The formation energy, density, electron mean free path at 300 K and volume per atom tabulated here were calculated for 10 crystals that contain tantalum. The calculations used r2SCAN and were run in the unnamed code.

```
crystal    structure  formation energy (eV/atom)  density (g/cm³)  electron mean free path at 300 K (nm)  volume per atom (Å³)
Ta3CN2          Amm2                       -1.04           13.882                                      8                11.620
TaW2CN2        P-6m2                       -0.64           15.617                                      8                10.432
TiTaRu2      Heusler                       -0.61           11.870                                      4                15.072
Zr2TaGe6        C222                       -0.42            8.514                                     10                17.319
TaNb5N6        P-6m2                       -1.30            9.484                                     14                10.645
Ta3In         P4/mmm                        0.00           14.592                                      6                18.710
ZrTaCN          P3m1                       -1.21           10.684                                     10                11.586
TiTa2NbN4       Pmm2                       -1.39           11.001                                      5                10.542
TaCo6Mo        P-6m2                        0.03           11.483                                      8                11.397
Ta2IrW       Heusler                       -0.35           18.705                                      3                16.378
```

At 14 nm, the electron mean free path at 300 K of TaNb5N6 exceeds that of every other entry, and at 3 nm, the electron mean free path at 300 K of Ta2IrW is below all the rest. As a rule, though not without exceptions, the crystals with a higher density are those with a shorter electron mean free path at 300 K. One departure from the trend involves Ta3CN2 and TiTa2NbN4. The density is 13.882 g/cm³ for Ta3CN2 and 11.001 g/cm³ for TiTa2NbN4, whereas the electron mean free path at 300 K is 8 nm and 5 nm respectively, so the electron mean free path at 300 K of Ta3CN2 is longer despite its higher density.